### The gap between filled and empty levels and maximum atomic spin moment of nitrogen-doped crystals

Calculations with LDA, performed in CP2K 2026.2, provide the gap between filled and empty levels and maximum atomic spin moment of 12 nitrogen-doped crystals, which are shown in the table. The crystal structures were relaxed beforehand with a different method, PBEsol.

| crystal | crystal structure | defect | gap between filled and empty levels (eV) | max. spin moment of an atom (μB) |
|---|---|---|---|---|
| Al3GaO6 | Cm | N-doped, cell of 30 atoms | 0.886 | 0.9 |
| SiSn3O8 | Cmmm | N-doped, cell of 24 atoms | 0.844 | 0.9 |
| SnO2 | P4_2/mnm | N-doped, cell of 24 atoms | 0.709 | 0.9 |
| Si3GeO8 | C2/m | N-doped, cell of 36 atoms | 0.513 | 0.8 |
| ZnSiO3 | Imm2 | N-doped, cell of 30 atoms | 0.474 | 0.7 |
| CdSO4 | Pmn2_1 | N-doped, cell of 24 atoms | 0.417 | 0.8 |
| VTlO3 | Pbcm | N-doped, cell of 40 atoms | 0.319 | 0.5 |
| MgZnO2 | C2/m | N-doped, cell of 32 atoms | 0.000 | 0.4 |
| MgZnGeO4 | Imma | N-doped, cell of 28 atoms | 0.000 | 0.6 |
| Mg4ZnO5 | R-3m | N-doped, cell of 40 atoms | 0.000 | 0.6 |
| Zn2Al3GaO8 | R-3m | N-doped, cell of 28 atoms | 0.000 | 0.6 |
| Ga3InCd2O8 | R-3m | N-doped, cell of 28 atoms | 0.000 | 0.7 |

- If the table is divided into the 3 crystals that contain magnesium and the others, the mean gap between filled and empty levels of the two groups is 0.000 eV and 0.462 eV respectively.
- As a rule, though not without exceptions, the crystals whose gap between filled and empty levels is larger are also those whose maximum atomic spin moment is larger.
- The comparison of N-doped VTlO3 with N-doped Ga3InCd2O8 runs against this pattern. Although N-doped VTlO3 has a larger gap between filled and empty levels (0.319 eV versus 0.000 eV), its maximum atomic spin moment of 0.5 μB is smaller than that of N-doped Ga3InCd2O8 (0.7 μB).